### Calculated static permittivity, elastic constant C33 and Debye temperature for crystals that contain thallium

VASP 6.6.1 was used with PBEsol for all entries. The table holds static permittivity, elastic constant C33 and Debye temperature. It covers 8 crystals that contain thallium.

| crystal | structure | static relative permittivity | C33 (GPa) | elastic Debye temperature (K) |
|---|---|---|---|---|
| CsTiTlH6 | P3m1 | 24.5 | 18 | 202.31 |
| YTlSe2 | R-3m | 22.2 | 78 | 214.88 |
| LaTlSe2 | R-3m | 21.2 | 59 | 186.47 |
| Tl2BrCl | R-3m | 19.2 | 26 | 111.07 |
| Tl3IBr2 | P-6m2 | 18.0 | 36 | 93.14 |
| TlTcO4 | I4_1/a | 12.0 | 33 | 155.87 |
| TlNO3 | R3m | 10.4 | 13 | 128.72 |
| Na4TlBrCl4 | R-3m | 8.2 | 41 | 217.93 |

CsTiTlH6 has the highest static permittivity in the table, at 24.5. Na4TlBrCl4 has the lowest, at 8.2. In this set, the static permittivity does not follow the elastic constant C33 in any clear way.